## Sheets that contain sulfur, computed mean nearest-neighbour distance, effective electron mass and band gap

The table lists mean nearest-neighbour distance, effective electron mass and band gap for 14 sheets that contain sulfur. All values were calculated with r2SCAN in VASP 6.6.1.

```
crystal        mean nearest-neighbour distance (Å)  electron mass (mₑ)  band gap (eV)
GaSnSbS4                                      2.64                 0.6          0.578
ZrSn2Se5S                                     2.66                 0.6          0.728
HfPtSe3S                                      2.51                 0.4          0.779
SnBiSbS4                                      2.77                 0.2          0.854
InGe2SbS5                                     2.65                 0.3          0.950
ZrHf3Se5S3                                    2.60                 0.4          0.982
Ge6Pb2Se5S3                                   2.52                 0.5          1.344
PdS2                                          2.17                 0.7          1.359
Mo4Te3Se4S                                    2.54                 0.6          1.363
W3MoSe2S6                                     2.43                 0.4          1.763
Al4TeSe2S                                     2.43                 0.5          1.977
Ga8TeSe5S2                                    2.42                 0.2          2.210
Al3GaIn4Se2S6                                 2.36                 0.3          2.496
Al2In2SeS3                                    2.36                 0.8          2.572
```

Sorted by mean nearest-neighbour distance, the crystals show a mostly falling band gap. A crystal with a larger mean nearest-neighbour distance usually has a smaller band gap. Compare SnBiSbS4 and GaSnSbS4. For SnBiSbS4, the mean nearest-neighbour distance is 2.77 Å, for GaSnSbS4 it is 2.64 Å. So the mean nearest-neighbour distance of SnBiSbS4 is larger. But the band gap of SnBiSbS4, 0.854 eV, is larger than that of GaSnSbS4, 0.578 eV.